# Change in volume per atom and distance to the site's neighbours of point defects in crystals that contain ruthenium

This table gives change in volume per atom and distance to the site's neighbours for 19 point defects in crystals that contain ruthenium. The values are not measured. They were calculated with SevenNet-0, using SevenNet 0.13.0.

\begin{tabular}{lrrrr}
\hline
crystal & crystal structure & defect & change in volume (\%) & mean distance to neighbours (Å) \\
\hline
Sr2HfRuO6 & I4/m & Pb-doped, cell of 30 atoms & 0.2 & 2.879 \\
Mg2Ga3Ru & R-3m & Al-doped, cell of 24 atoms & 0.1 & 2.840 \\
TaRu3 & Cu3Au type & Au-doped, cell of 32 atoms & 0.9 & 2.813 \\
Al2Ru & P4/mmm & Ga-doped, cell of 24 atoms & 0.2 & 2.810 \\
RhRu & P-3m1 & 6.25\% Pt & 0.7 & 2.756 \\
Al4Ni2AgRu & R-3m & 25\% Si & -0.2 & 2.715 \\
LiGa2Ru & Heusler & Ag-doped, cell of 32 atoms & 1.0 & 2.701 \\
IrRu & R-3m & Ni-doped, cell of 32 atoms & -0.5 & 2.694 \\
NiRu & R-3m & Pd-doped, cell of 32 atoms & 1.3 & 2.682 \\
Ru & hcp & Mn-doped, cell of 36 atoms & -0.4 & 2.654 \\
TiRu & CsCl type & 25\% Zn & -2.1 & 2.653 \\
AlRu & CsCl type & Re-doped, cell of 32 atoms & 0.3 & 2.582 \\
Ru2Si3 & P-4c2 & 12.5\% Co & -1.3 & 2.310 \\
CeRuPO & P4/nmm & 25\% N & 0.3 & 2.309 \\
RuP2 & Pnnm & Co-doped, cell of 24 atoms & -1.5 & 2.259 \\
TaRuN & P4/nmm & C-doped, cell of 24 atoms & 0.0 & 2.187 \\
RuWO4 & Cmmm & F-doped, −2\% biaxial strain in the (010) plane, cell of 24 atoms & 0.0 & 2.123 \\
Ba2HfRuO6 & P4/mmm & 16.7\% F & 2.0 & 2.116 \\
RuO2 & P4\_2/mnm & Ir-doped, cell of 24 atoms & 0.3 & 2.000 \\
\hline
\end{tabular}

Of all crystals in the table, Ba2HfRuO6 with 16.7% F has the largest change in volume per atom and TiRu with 25% Zn the smallest. Knowing the distance to the site's neighbours of a crystal in this table does not tell us much about its change in volume per atom.